We begin with a table of 9 crystals of space group C2/m and their density of states near the Fermi level and formation energy. The values come from calculations with r2SCAN+rVV10, carried out in VASP 6.6.1. We should keep in mind that the mean atomic mass is taken from the formula. It is not a calculated result.

| crystal | mean atomic mass (u) | DOS within 0.2 eV of the Fermi level (states/eV per atom) | formation energy (eV/atom) |
|---|---|---|---|
| PtMoSe4 | 101.2 | 0.511 | -0.331 |
| PtMoS4 | 69.9 | 0.498 | -0.486 |
| PtWS4 | 84.5 | 0.439 | -0.448 |
| Na4PtRuSb4 | 87.5 | 0.346 | -0.318 |
| Ga4Te3S3 | 75.8 | 0.219 | -0.392 |
| TaMo2S6 | 62.8 | 0.167 | -1.019 |
| Nb2PdS6 | 53.8 | 0.134 | -1.004 |
| In4Te3S3 | 93.8 | 0.109 | -0.505 |
| TiPtSe4 | 93.1 | 0.103 | -0.801 |

- The density of states near the Fermi level ranges from 0.103 states/eV per atom for TiPtSe4 to 0.511 states/eV per atom for PtMoSe4.
- Crystals with a higher formation energy tend to have a higher density of states near the Fermi level as well.
- An exception is Na4PtRuSb4. Its formation energy (-0.318 eV/atom) is higher than that of PtMoS4 (-0.486 eV/atom), while its density of states near the Fermi level (0.346 states/eV per atom) is lower than that of PtMoS4 (0.498 states/eV per atom).
- The mean density of states near the Fermi level is 0.379 states/eV per atom for the 5 crystals that contain platinum, and 0.157 states/eV per atom for those that do not.